## Films that contain tantalum: calculated electron affinity, minimum direct gap and surface energy

For 7 films that contain tantalum, the table reports electron affinity, minimum direct gap and surface energy as obtained from calculations with PBE. These calculations were carried out in VASP 6.6.1.

```
crystal,crystal structure,film,electron affinity (eV),minimum direct gap (eV),surface energy (J/m²)
LiTaO3(0001),R-3,9.7 Å,2.3,4.477,0.203
Ba2TaBiO6(010),C2/m,6.1 Å,2.3,2.958,0.463
TaVO5(010),P2_1/m,7.5 Å,5.0,1.771,0.476
Ta2O5(110),Cmmm,3.7 Å,4.0,2.851,0.539
TaAlN2O(010),Cc,6.1 Å,3.7,1.267,1.532
MgTa2O6(001),P4_2/mnm,18.5 Å,4.7,2.769,1.941
ScTaO4(100),Cmmm,10.1 Å,6.1,0.400,2.022
```

Of the crystals listed, LiTaO3(0001) has the largest minimum direct gap, at 4.477 eV. The smallest minimum direct gap belongs to ScTaO4(100), at 0.400 eV. Where the surface energy is higher, the minimum direct gap is usually smaller. One exception concerns Ta2O5(110) and TaVO5(010). Of the two, Ta2O5(110) has the higher surface energy, at 0.539 J/m² compared with 0.476 J/m². Its minimum direct gap of 2.851 eV is nevertheless larger than the 1.771 eV found for TaVO5(010).